## Computed formation energy and lattice parameter c for crystals of space group P4/mcc that contain phosphorus

Here we look at 6 crystals of space group P4/mcc that contain phosphorus. For each one, the formation energy and lattice parameter c were computed with PET-OMat-S, using UPET, and the results are collected in the table.

| crystal | formation energy (eV/atom) | c (Å) |
|---|---|---|
| CoW4P | -0.04 | 4.887 |
| Nb4CoP | -0.45 | 5.065 |
| Ta4CoP | -0.48 | 5.055 |
| Hf4CoP | -0.61 | 5.301 |
| Hf4NiP | -0.63 | 5.190 |
| Ti4NiP | -0.63 | 4.883 |

If you look for a link between formation energy and lattice parameter c here, you will not find a clear one.